**Point defects in crystals that contain chlorine: maximum atomic spin moment and gap between filled and empty levels**

Using AM05 as implemented in VASP, the maximum atomic spin moment and gap between filled and empty levels of 7 point defects in crystals that contain chlorine were calculated. The results are shown below. The crystal structures had been relaxed with r2SCAN before these calculations.

| crystal | crystal structure | defect | max. spin moment of an atom (μB) | gap between filled and empty levels (eV) |
|---|---|---|---|---|
| Li5NCl2 | R-3m | C-doped, cell of 32 atoms | 0.33 | 0.00 |
| Ca3AsCl3 | Pm-3m | Cl vacancy, cell of 27 atoms | 0.07 | 0.45 |
| Ca2Br3Cl | Pm | Bi-doped, cell of 24 atoms | 0.57 | 0.76 |
| YClO | P4/nmm | N-doped, cell of 24 atoms | 0.49 | 0.04 |
| Li3ClO | Pm-3m | N-doped, cell of 40 atoms | 0.53 | 0.00 |
| BaCl2 | fluorite | Y-doped, cell of 24 atoms | 0.62 | 0.00 |
| Li3BrCl2 | Immm | S-doped, cell of 30 atoms | 0.43 | 0.53 |

In this table, the gap between filled and empty levels and the maximum atomic spin moment show no clear relation to each other.